The Fermi velocity, basal-plane product of resistivity and mean free path and Drude plasma energy shown for the following 8 crystals of space group P4/mmm were obtained by calculation, with AM05 as the method and VASP as the code.

```
crystal  mean Fermi velocity (×10⁵ m/s)  basal-plane product of resistivity and mean free path (×10⁻¹⁶ Ω m²)  Drude plasma energy (eV)
NbRh                               6.17                                                                 5.69                     7.742
AlNi                               7.12                                                                 7.35                     7.209
NiRu                               3.70                                                                 4.29                     7.557
NiCu                               2.84                                                                 5.89                     5.841
AgAu                              12.02                                                                 9.12                     8.408
ZnNi                               7.27                                                                13.26                     6.377
AuPd                               5.16                                                                 8.16                     6.590
CuAu                               9.72                                                                 8.62                     8.048
```

In most cases, a crystal whose basal-plane product of resistivity and mean free path is larger also has a higher Fermi velocity. The trend does not hold for NiCu and NbRh. Although NiCu has a larger basal-plane product of resistivity and mean free path (5.89 ×10⁻¹⁶ Ω m² versus 5.69 ×10⁻¹⁶ Ω m²), its Fermi velocity is lower, at 2.84 ×10⁵ m/s compared with 6.17 ×10⁵ m/s. Of all entries, NiRu shows the smallest basal-plane product of resistivity and mean free path, 4.29 ×10⁻¹⁶ Ω m², while ZnNi shows the largest, 13.26 ×10⁻¹⁶ Ω m².